# Crystals of two elements: minimum optical phonon frequency, elastic constant C33 and density

So we have 16 crystals of two elements. For each, the table shows the minimum optical phonon frequency, elastic constant C33 and density, calculated with SevenNet-l3i5. The code was SevenNet 0.13.0.

```
crystal            min. optical phonon at Γ (cm⁻¹)  C33 (GPa)  density (g/cm³)
Si5Ge7 (P3m1)                                 41.5      120.3             4.02
Hf8C5 (R-3m)                                 104.6      272.7            12.24
Al5Ni2 (P6_3/mmc)                             79.8      198.4             4.21
Ca3In2 (P4/mbm)                               52.4       30.9             3.62
Sn9C (I-4)                                    33.9       55.1             5.76
CuRu3 (P4/mmm)                               105.5      308.3            11.23
AlPd7 (I4/mmm)                                89.7      222.1            10.55
Ag3W (I4/mmm)                                 76.6      125.5            12.08
Ta4C5 (I4/m)                                 108.5      586.3            11.84
Th2Ag (I4/mcm)                                39.0      108.8            11.18
Ag2Pd7 (P-31m)                                67.9      238.6            11.14
ZrPb3 (I4/mmm)                                15.0       80.0            10.77
AlIr7 (I4/mmm)                                81.7      436.8            19.77
WAs2 (I4/mcm)                                 61.3      239.0            10.89
Al4Co (R-3m)                                  59.2      162.7             3.70
KN3 (R-3m)                                   112.2       50.7             1.57
```

Put the density next to the elastic constant C33. Mostly, when one goes up, so does the other. But look at Ag3W and WAs2. Ag3W has the higher density, 12.08 g/cm³ against 10.89 g/cm³. Yet its elastic constant C33 is lower: 125.5 GPa against 239.0 GPa. For the elastic constant C33, the two ends are Ta4C5 at 586.3 GPa and Ca3In2 at 30.9 GPa.